### Computed maximum shift of a host atom, outward shift of the neighbours and defect formation energy of arsenic vacancies

The table that follows gives calculated values of maximum shift of a host atom, outward shift of the neighbours and defect formation energy for 7 arsenic vacancies. All calculations were run in Quantum ESPRESSO 7.5 with PBE.

```
crystal     crystal structure                                                               defect  max. shift of a host atom (Å)  mean outward shift of neighbours (Å)  defect formation energy (eV)
Ga3As2P                  P3m1                           As vacancy (site 1 of 2), cell of 23 atoms                           0.57                                 −0.16                          2.88
Ga2In2AsP3                R3m                                         As vacancy, cell of 31 atoms                           0.36                                 −0.20                          1.81
Ga3SbAsP                 P3m1                                         As vacancy, cell of 23 atoms                           0.51                                 −0.19                          2.63
BaTi2As2O              P4/mmm                                         As vacancy, cell of 23 atoms                           0.14                                  0.10                          2.55
In4SbAs2P                 R3m                           As vacancy (site 2 of 2), cell of 31 atoms                           0.46                                 −0.22                          2.14
In3AsN2                P6_3mc                                         As vacancy, cell of 35 atoms                           0.40                                 −0.28                         −0.45
AlInAs2                 P-4m2  As vacancy, +2% biaxial strain in the (001) plane, cell of 31 atoms                           0.55                                 −0.07                          3.08
```

- At the upper end of the maximum shift of a host atom values stands the As vacancy in Ga3As2P with 0.57 Å. The lower end is held by the As vacancy in BaTi2As2O, with 0.14 Å.
- Broadly speaking, defect formation energy and maximum shift of a host atom move together: the crystals whose defect formation energy is higher mostly show a larger maximum shift of a host atom.
- The tendency is not without exceptions. Thus the As vacancy in BaTi2As2O has a higher defect formation energy than the As vacancy in In3AsN2 (2.55 eV against −0.45 eV), yet its maximum shift of a host atom is smaller: 0.14 Å compared with 0.40 Å.

Here the defects carry no charge, and the energies assume that atoms are exchanged with the pure elements.